Table of band gap and mean nearest-neighbour distance: sheets that contain tellurium

Calculated with PW91 in GPAW 26.7.0, the band gap and mean nearest-neighbour distance of 8 sheets that contain tellurium are listed here.

```
crystal	band gap (eV)	mean nearest-neighbour distance (Å)
ScInTeSe2	0.342	2.775
WTe2	1.054	2.737
ScAsTeSe2	0.302	2.750
Sc2GeTe2Se2	0.408	2.726
ScBiTeSe2	0.791	2.853
Ge6TeS5	1.183	2.452
ScSbTeSe2	0.642	2.823
V2Te3S	0.000	2.531
```

Across these crystals, band gap and mean nearest-neighbour distance appear unrelated.